Crystals of two elements: density, mean nearest-neighbour distance and minimum direct gap

The following table gives the density, mean nearest-neighbour distance and minimum direct gap of 16 crystals of two elements, as calculated with PBE+D3(BJ)-ATM in the unnamed plane-wave code.

```
crystal    structure  density (g/cm³)  mean nearest-neighbour distance (Å)  minimum direct gap (eV)
Y2O3           P-3m1            5.551                               2.2691                      4.5
AlN         P6_3/mmc            3.488                               1.9025                      3.4
Sb2O3          P-3m1            6.813                               2.2732                      0.8
TiO2          rutile            4.217                               1.9522                      1.9
La2O3          P-3m1            6.636                               2.4319                      4.0
KCl        rock salt            2.003                               3.1378                      5.2
AlAs        wurtzite            3.713                               2.4530                      1.8
As2O3          P-3m1            5.627                               2.1380                      1.7
AlN         wurtzite            3.257                               1.8907                      4.2
BN          wurtzite            3.495                               1.5607                      8.3
GeO2          rutile            6.030                               1.8948                      1.4
AlN      zinc blende            3.251                               1.8946                      4.1
TiO2        P4_2/mnm            4.217                               1.9522                      1.9
GaN      zinc blende            6.015                               1.9581                      1.7
SiO2          P3_121            2.624                               1.6236                      6.1
GaN         wurtzite            6.018                               1.9559                      1.8
```

The minimum direct gap was largest for BN, at 8.3 eV, and smallest for Sb2O3, at 0.8 eV. The minimum direct gap and the density tended to move in opposite directions: where the minimum direct gap was larger, the density was usually lower.

An exception to this tendency was La2O3: its minimum direct gap was larger than that of AlAs (4.0 eV against 1.8 eV), yet its density was higher (6.636 g/cm³ against 3.713 g/cm³). The minimum direct gap decreased steadily down the group in the series BN 8.3 eV, AlN (wurtzite) 4.2 eV, GaN (wurtzite) 1.8 eV.